**Table of surface energy and density of states near the Fermi level for films with (11-20) faces**

This entry recorded the surface energy and density of states near the Fermi level of 9 films with (11-20) faces. All values were calculated at the PBE level with Quantum ESPRESSO.

```
crystal	crystal structure	film	surface energy (J/m²)	DOS within 0.2 eV of the Fermi level (states/eV per atom)
Ti4PdSi(11-20)	P-6m2	9.0 Å	1.87	1.526
MnAlNi(11-20)	P6_3/mmc	8.3 Å	1.88	0.907
CoPt(11-20)	R-3m	5.4 Å	1.96	1.309
Zr2CS(11-20)	P6_3/mmc	8.6 Å	2.19	0.506
Zr2Hf2N3(11-20)	R3m	8.1 Å	2.25	0.599
TaNbC2(11-20)	P-6m2	9.2 Å	2.43	0.560
TiWN(11-20)	P3m1	4.5 Å	2.60	0.665
Ti2CN(11-20)	R-3m	9.1 Å	3.16	0.470
ZrHfC2(11-20)	R-3m	8.3 Å	3.41	0.407
```

Of the crystals listed, Ti4PdSi(11-20) had the highest density of states near the Fermi level, 1.526 states/eV per atom, and ZrHfC2(11-20) had the lowest density of states near the Fermi level, 0.407 states/eV per atom. A higher density of states near the Fermi level mostly went together with a lower surface energy. The tendency did not hold for TiWN(11-20) and Zr2CS(11-20). With a higher density of states near the Fermi level (0.665 states/eV per atom against 0.506 states/eV per atom), TiWN(11-20) nevertheless had the higher surface energy of the two (2.60 J/m² against 2.19 J/m²). A mean density of states near the Fermi level of 0.486 states/eV per atom was found for the 4 crystals that contain carbon, compared with 1.001 states/eV per atom for the remainder.